I ran PBE calculations in VASP for 12 crystals of three elements and collected their net spin moment per atom, mean nearest-neighbour distance and density in the table below.

```
crystal,structure,net moment per atom (μB),mean nearest-neighbour distance (Å),density (g/cm³)
GdHf2Ge2,I4/mmm,1.4,2.7701,10.0
KNdO2,R-3m,0.8,2.5172,5.0
V3In3As8,Pm,0.1,2.4799,5.3
AlCoPt,P3m1,0.2,2.4989,11.5
Fe4CoPt3,I4/mmm,1.7,2.6286,13.5
Cr2FeO4,spinel,0.3,1.9899,5.0
Ni2CuIr,P4/mmm,0.4,2.5765,12.7
Ru4SiGe,P-6m2,0.3,2.5067,10.1
MnSnO3,R-3,0.0,2.0856,5.9
Fe2Co3Pt3,P-4m2,1.5,2.6063,13.8
NbMnN,I-4m2,0.9,2.0324,7.2
CrSbN,P4/nmm,0.1,2.0098,6.3
```

The data show a positive link between mean nearest-neighbour distance and net spin moment per atom, although some crystals may not follow it. Not every crystal fits. Compared with NbMnN, Ru4SiGe has a larger mean nearest-neighbour distance (2.5067 Å versus 2.0324 Å) but a smaller net spin moment per atom (0.3 μB versus 0.9 μB). I compared Ni2CuIr and Fe2Co3Pt3: the mean nearest-neighbour distance is 2.5765 Å for Ni2CuIr and 2.6063 Å for Fe2Co3Pt3, nearly equal, while the net spin moment per atom is 0.4 μB for Ni2CuIr and 1.5 μB for Fe2Co3Pt3.